### Computed transverse speed of sound, mean nearest-neighbour distance and lattice parameter c of crystals of space group P2/c

Using SevenNet 0.13.0 and SevenNet-0+D3(BJ), the transverse speed of sound, mean nearest-neighbour distance and lattice parameter c were calculated for 6 crystals of space group P2/c. The results are tabulated below.

| crystal | transverse speed of sound (km/s) | mean nearest-neighbour distance (Å) | c (Å) |
|---|---|---|---|
| LiLuF4 | 1.8 | 1.97 | 5.1946 |
| NbBiO4 | 2.4 | 2.01 | 5.4220 |
| NbTlO4 | 2.2 | 1.98 | 5.2747 |
| MgNb2O6 | 3.1 | 1.90 | 5.1124 |
| YNbO4 | 3.3 | 1.99 | 5.3471 |
| TaGaO4 | 3.1 | 1.94 | 4.9977 |

A larger mean nearest-neighbour distance usually goes with a larger lattice parameter c in this table. TaGaO4 and MgNb2O6 run counter to this tendency. TaGaO4 has the larger mean nearest-neighbour distance of the two, 1.94 Å against 1.90 Å, but a smaller lattice parameter c, 4.9977 Å against 5.1124 Å. The mean nearest-neighbour distances range from 1.90 Å for MgNb2O6 to 2.01 Å for NbBiO4.